Here we have 13 films that contain germanium, and for each one the mean nearest-neighbour distance, surface energy and work function were calculated with PBE, using the unnamed plane-wave code.

| crystal | crystal structure | film | mean nearest-neighbour distance (Å) | surface energy (J/m²) | work function (eV) |
|---|---|---|---|---|---|
| Si5GeC2(010) | Cm | 7.1 Å | 1.89 | 0.880 | 4.3 |
| Fe3Ge(111) | Cu3Au type | 6.3 Å | 2.52 | 1.544 | 4.7 |
| NiGe(010) | Pnma | 7.0 Å | 2.35 | 1.411 | 4.5 |
| Cu2GeSe3(010) | Cc | 6.0 Å | 2.40 | 0.288 | 5.2 |
| Ti3CoPd2Ge3(010) | Amm2 | 22.9 Å | 2.50 | 1.883 | 3.9 |
| Si2GeC(11-20) | R3m | 6.9 Å | 2.01 | 0.541 | 4.5 |
| W2MoSi4Ge2(010) | Imm2 | 14.7 Å | 2.60 | 2.167 | 4.8 |
| W2Si3Ge(010) | Amm2 | 11.5 Å | 2.56 | 2.087 | 4.3 |
| NiRuGe2(100) | P2_1 | 9.5 Å | 2.43 | 1.391 | 4.4 |
| WSiGe(110) | I4mm | 11.6 Å | 2.57 | 1.948 | 4.3 |
| Ni3IrSi2Ge2(100) | I4mm | 4.6 Å | 2.37 | 0.952 | 4.8 |
| TiNiGe2(100) | Pmn2_1 | 9.8 Å | 2.48 | 1.055 | 4.3 |
| TiNbSiGe(010) | Cm | 9.1 Å | 2.58 | 1.667 | 4.2 |

Looking across the table, a higher surface energy tends to come with a larger mean nearest-neighbour distance. An exception is Si5GeC2(010): its surface energy is higher than that of Cu2GeSe3(010) (0.880 J/m² against 0.288 J/m²), yet its mean nearest-neighbour distance is smaller (1.89 Å against 2.40 Å).